# Calculated surface energy, mean nearest-neighbour distance and band gap for films that contain indium

Below are calculated values of the surface energy, mean nearest-neighbour distance and band gap for 11 films that contain indium, obtained with PBE in VASP.

```json
[
  {"crystal": "InCuO2(10-10)", "crystal structure": "R-3m", "film": "5.8 Å", "surface energy (J/m²)": 1.2, "mean nearest-neighbour distance (Å)": 1.8823, "band gap (eV)": 0.00},
  {"crystal": "YScIn2N4(010)", "crystal structure": "C2/m", "film": "8.4 Å", "surface energy (J/m²)": 1.9, "mean nearest-neighbour distance (Å)": 2.2331, "band gap (eV)": 0.00},
  {"crystal": "InBPN(11-20)", "crystal structure": "R3m", "film": "5.1 Å", "surface energy (J/m²)": 0.9, "mean nearest-neighbour distance (Å)": 1.7534, "band gap (eV)": 0.00},
  {"crystal": "ScInN2(11-20)", "crystal structure": "R-3m", "film": "8.2 Å", "surface energy (J/m²)": 2.0, "mean nearest-neighbour distance (Å)": 2.1932, "band gap (eV)": 0.00},
  {"crystal": "In2Ni(101)", "crystal structure": "I4/mcm", "film": "10.5 Å", "surface energy (J/m²)": 0.7, "mean nearest-neighbour distance (Å)": 2.6489, "band gap (eV)": 0.00},
  {"crystal": "InAuSb2(11-20)", "crystal structure": "R3m", "film": "6.8 Å", "surface energy (J/m²)": 0.2, "mean nearest-neighbour distance (Å)": 2.7175, "band gap (eV)": 0.20},
  {"crystal": "AlIn2As3(010)", "crystal structure": "Cc", "film": "6.4 Å", "surface energy (J/m²)": 0.6, "mean nearest-neighbour distance (Å)": 2.5332, "band gap (eV)": 0.47},
  {"crystal": "In2Se3(0001)", "crystal structure": "R-3c", "film": "9.4 Å", "surface energy (J/m²)": 0.0, "mean nearest-neighbour distance (Å)": 2.7526, "band gap (eV)": 1.12},
  {"crystal": "In2SbAs(100)", "crystal structure": "Pmn2_1", "film": "4.5 Å", "surface energy (J/m²)": 0.3, "mean nearest-neighbour distance (Å)": 2.6877, "band gap (eV)": 1.22},
  {"crystal": "Ga3In2P5(100)", "crystal structure": "Imm2", "film": "8.0 Å", "surface energy (J/m²)": 0.6, "mean nearest-neighbour distance (Å)": 2.4004, "band gap (eV)": 1.43},
  {"crystal": "ScInO3(11-20)", "crystal structure": "R3c", "film": "5.5 Å", "surface energy (J/m²)": 1.2, "mean nearest-neighbour distance (Å)": 2.0481, "band gap (eV)": 1.92}
]
```

Across the table, the mean nearest-neighbour distance ranges from 1.7534 Å for InBPN(11-20) to 2.7526 Å for In2Se3(0001). There is a general tendency for the surface energy to be lower where the mean nearest-neighbour distance is larger. YScIn2N4(010) and InBPN(11-20) go against this tendency: with a mean nearest-neighbour distance of 2.2331 Å, YScIn2N4(010) exceeds InBPN(11-20) (1.7534 Å) in this respect, yet its surface energy, 1.9 J/m², is higher than that of InBPN(11-20), 0.9 J/m².